# Films that contain aluminium, electron affinity and minimum direct gap from calculation

Table contents: electron affinity and minimum direct gap of 9 films that contain aluminium, from PBEsol+D3 calculations performed with SIESTA. Crystal structures were relaxed beforehand with PBE.

| crystal | crystal structure | film | electron affinity (eV) | minimum direct gap (eV) |
|---|---|---|---|---|
| Al2O3(001) | C2/m | 11.0 Å | 4.1 | 2.64 |
| AlN(110) | zinc blende | 7.8 Å | 3.2 | 2.51 |
| AlInAsP(11-20) | R3m | 4.1 Å | 3.5 | 1.99 |
| AlGa5N6(10-10) | P31m | 14.4 Å | 3.9 | 1.99 |
| AlGa4Sb5(11-20) | R3m | 4.4 Å | 3.7 | 1.39 |
| GaAlSb2(11-20) | R3m | 13.2 Å | 3.9 | 0.80 |
| InAlN2(11-20) | R3m | 8.3 Å | 4.3 | 0.79 |
| AlGa2SbAs2(010) | Cm | 6.3 Å | 4.7 | 0.59 |
| AlAs(110) | zinc blende | 6.1 Å | 5.0 | 0.51 |

Crystals with a larger minimum direct gap tend to have a smaller electron affinity. Compared with AlGa4Sb5(11-20), Al2O3(001) has a larger minimum direct gap (2.64 eV against 1.39 eV), while its electron affinity is larger (4.1 eV against 3.7 eV). The largest electron affinity is found for AlAs(110), the smallest electron affinity for AlN(110). Crystals that contain arsenic (3 in total) show a mean electron affinity of 4.4 eV, compared with 3.9 eV for the others.